### Calculated defect formation energy and maximum shift of a host atom for point defects in crystals that contain nickel

What you see in the table are the defect formation energy and maximum shift of a host atom of 14 point defects in crystals that contain nickel, calculated with SevenNet-l3i5 using SevenNet.

```
crystal	crystal structure	defect	defect formation energy (eV)	max. shift of a host atom (Å)
SrNi2As2	I4/mmm	As interstitial, +1.2% biaxial strain in the (001) plane, cell of 26 atoms	1.95	1.1
TiTaNi4	F-43m	Ni-on-Ta antisite, cell of 24 atoms	0.22	0.2
Al2NiCuPt	P3m1	Pt vacancy, cell of 29 atoms	2.06	0.2
Co2NiSi6	P-3m1	Ni-on-Si antisite (next to 1 Co and 3 Ni), cell of 36 atoms	0.29	0.2
NiSi2	fluorite	Ni-on-Si antisite, cell of 24 atoms	-1.18	0.1
TiNi4Mo	F-43m	Mo-on-Ti antisite, cell of 24 atoms	0.92	0.1
Ni3Sn	P6_3/mmc	Ni vacancy, cell of 23 atoms	0.44	0.1
CoNi3Pd4	R-3m	Ni-on-Co antisite, cell of 32 atoms	-0.11	0.1
Fe2Ni3Pt3	P-4m2	Ni vacancy (next to 4 Fe, 4 Ni and 4 Pt), cell of 31 atoms	1.48	0.1
FeNi4Pd2Pt	P4mm	Fe-on-Ni antisite (next to 4 Ni, 4 Pd and 4 Pt), cell of 32 atoms	-0.43	0.1
FeNi	P4/mmm	Fe vacancy, cell of 31 atoms	1.37	0.0
Co3NiSi8	Cmmm	Ni-on-Co antisite (site 2 of 2), cell of 24 atoms	0.44	0.0
Ni2Cu7	P-31m	Ni-on-Cu antisite (next to 6 Cu and 6 Ni), cell of 27 atoms	0.00	0.0
NiPt3	Cu3Au type	Ni vacancy, cell of 31 atoms	0.53	0.0
```

If you look for a relation between the defect formation energy and the maximum shift of a host atom here, you won't find a clear one. The defect formation energy spans from -1.18 eV for the Ni-on-Si antisite in NiSi2 up to 2.06 eV for the Pt vacancy in Al2NiCuPt. Group the crystals into those that contain silicon, 3 of them, and the others. The mean defect formation energy is -0.15 eV for the first group and 0.77 eV for the second.